**Calculated density, formation energy, volume per atom and minimum direct gap for crystals of space group P6_3/mmc**

The table lists the density, formation energy, volume per atom and minimum direct gap of 8 crystals of space group P6_3/mmc, calculated with HSE06 in the unnamed plane-wave code.

```
crystal  density (g/cm³)  formation energy (eV/atom)  volume per atom (Å³)  minimum direct gap (eV)
LuIn3C3              8.3                      0.4636                 15.89                      1.0
YIn3C3               6.9                      0.4380                 16.16                      1.1
ScIn3C3              6.6                      0.4946                 15.31                      1.1
LaN                  6.0                     -1.3430                 21.30                      1.2
ScGa3C3              5.7                     -0.0044                 12.05                      2.5
YN                   5.0                     -1.7390                 17.00                      2.0
ScAl3C3              3.3                     -0.4867                 11.52                      2.3
Na2CO3               2.4                     -1.7810                 12.34                      5.0
```

Where the density is higher, the minimum direct gap is mostly smaller. Compare ScGa3C3 and YN: the density is 5.7 g/cm³ against 5.0 g/cm³, the minimum direct gap 2.5 eV against 2.0 eV, so ScGa3C3 combines a higher density with a minimum direct gap that is larger. The minimum direct gap shows no steady direction in the series ScAl3C3 2.3 eV, ScGa3C3 2.5 eV, ScIn3C3 1.1 eV, where one element moves down a group.